## Computed minimum direct gaps of crystals of space group Fm-3m that contain fluorine

The following table presents the minimum direct gaps of 11 crystals of space group Fm-3m that contain fluorine, as calculated with HSE06@PBE using GPAW. Prior to these calculations, the structures were relaxed with PBE. The mean atomic mass given in the table is not a result of the calculations. It follows directly from the chemical formula.

```
crystal    mean atomic mass (u)  minimum direct gap (eV)
Cs2CdHgF6                 69.28                      3.7
Cs2YAgF6                  57.66                      5.6
CsRbCd2F6                 55.72                      5.1
Cs2KInF6                  53.37                      7.7
Cs2NaInF6                 51.76                      7.5
RbKCd2F6                  46.34                      5.0
SbF3                      44.69                      5.3
Rb2CaMgF6                 34.93                      8.9
Rb2SiF6                   34.78                      9.2
KNaZn2F6                  30.68                      5.9
RbKMg2F6                  28.72                      9.1
```

A higher mean atomic mass is, for the most part, accompanied by a smaller minimum direct gap. One deviation concerns Cs2YAgF6 and RbKCd2F6. The mean atomic mass is higher for Cs2YAgF6, at 57.66 u against 46.34 u, but the minimum direct gap of Cs2YAgF6, 5.6 eV, is larger than that of RbKCd2F6, 5.0 eV. A further exception is found for Cs2KInF6 and SbF3: Cs2KInF6 has the higher mean atomic mass of the two (53.37 u against 44.69 u), yet its minimum direct gap of 7.7 eV is larger than that of SbF3 (5.3 eV).